# Calculated defect formation energy and maximum shift of a host atom of point defects in crystals that contain hafnium

Listed here are 9 point defects in crystals that contain hafnium with their defect formation energy and maximum shift of a host atom. All values were calculated with PET-OMat-S in UPET.

```
crystal,crystal structure,defect,defect formation energy (eV),max. shift of a host atom (Å)
Hf2NbN3,Immm,"H interstitial, cell of 31 atoms",1.6,0.1
HfSiSe,Pmmn,"Se vacancy, −1% biaxial strain in the (100) plane, cell of 23 atoms",3.0,0.1
ZrHf4C5,C2/m,"Hf vacancy (site 2 of 2), cell of 29 atoms",9.0,0.1
HfRe2,P6_3/mmc,"Hf-on-Re antisite (site 2 of 2), cell of 36 atoms",1.9,0.1
ZrHfO4,P-4m2,"Zr-on-Hf antisite, cell of 24 atoms",0.3,0.0
Hf2Ta3C5,C2/m,"Hf vacancy, cell of 29 atoms",5.7,0.1
HfTa4C5,Immm,"C interstitial, cell of 31 atoms",5.0,0.3
HfPtTe2Se2,–,"Te vacancy (next to 1 Hf and 2 Pt), sheet, cell of 35 atoms",1.2,0.6
Hf5CN4,I4/m,"N vacancy, cell of 29 atoms",3.5,0.1
```

No clear connection between maximum shift of a host atom and defect formation energy appears in these data. Of all entries, the Hf vacancy in ZrHf4C5 has the highest defect formation energy (9.0 eV) and the Zr-on-Hf antisite in ZrHfO4 the lowest (0.3 eV). Split by whether they contain carbon, the crystals give mean values of defect formation energy of 5.8 eV for the 4 that do and 1.6 eV for those that do not.